In this section I turn to 10 crystals that contain silver. Their density, mean nearest-neighbour distance and elastic constant C12, as listed below, come from calculations with r2SCAN+rVV10 that I carried out in VASP. Unlike the other columns, the mean atomic mass requires no calculation of the kind described here, since it is fixed by the formula.

```
crystal             density (g/cm³)  mean nearest-neighbour distance (Å)  mean atomic mass (u)  C12 (GPa)
Ag3Hg (Cu3Au type)            12.07                                2.943                   131         93
HfAg3 (Cu3Au type)            11.40                                2.957                   126        113
CdAg (CsCl type)               9.93                                2.882                   110         94
Ag3Pd (P-6m2)                 10.88                                2.829                   108        112
CuAgPdSn (F-43m)              10.27                                2.752                    99        136
InCuAgPd (F-43m)              10.27                                2.742                    98        137
InAgO (P4/mmm)                 7.70                                2.274                    80         86
Ag2O (Pn-3m)                   7.28                                2.047                    77         89
MgAg (CsCl type)               6.18                                2.846                    66         64
InAgO2 (R-3m)                  7.22                                2.100                    64         79
```

Looking down the table, I see that the crystals with a higher elastic constant C12 mostly show a higher density too. I note an exception in CuAgPdSn and Ag3Hg. Although CuAgPdSn has a higher elastic constant C12 (136 GPa) than Ag3Hg (93 GPa), its density of 10.27 g/cm³ is lower than the 12.07 g/cm³ found for Ag3Hg. I have separated the 3 crystals that contain palladium from the rest. Their mean elastic constant C12 is 128 GPa, against 88 GPa for the others. The elastic constant C12 ranges from 64 GPa for MgAg to 137 GPa for InCuAgPd.